### A table of crystals of space group Pmc2_1 with their formation energy, density and volume per atom

This table holds calculated formation energy, density and volume per atom for 10 crystals of space group Pmc2_1. The method was PBEsol, run in Quantum ESPRESSO 7.5. One column is different: the mean atomic mass is taken from the formula, not from the calculations.

```
crystal     formation energy (eV/atom)  mean atomic mass (u)  density (g/cm³)  volume per atom (Å³)
FeNiB2                         -0.3982                  34.0             7.38                 7.663
FePdB2                         -0.1799                  46.0             8.56                 8.922
FePtB2                         -0.1646                  68.1            12.48                 9.067
TiCo2NiSi2                     -0.6397                  46.8             6.59                11.781
NiPdSi2                        -0.5846                  55.3             6.97                13.175
PtRuSiGe                       -0.5647                  99.2            11.30                14.585
VMoGe4                         -0.2211                  72.9             7.97                15.186
VWGe4                          -0.1256                  87.6             9.56                15.209
TaVGe4                         -0.2078                  87.1             9.16                15.782
InAlSb2                        -0.0856                  96.3             5.06                31.602
```

InAlSb2 has the largest volume per atom in the table, at 31.602 Å³. FeNiB2 has the smallest volume per atom, at 7.663 Å³. Compare the mean atomic mass with the volume per atom. In most cases the crystal whose mean atomic mass is higher also has the larger volume per atom. PtRuSiGe and TaVGe4 break the pattern. With 99.2 u against 87.1 u, PtRuSiGe has the higher mean atomic mass. Its volume per atom of 14.585 Å³ is smaller than the 15.782 Å³ of TaVGe4.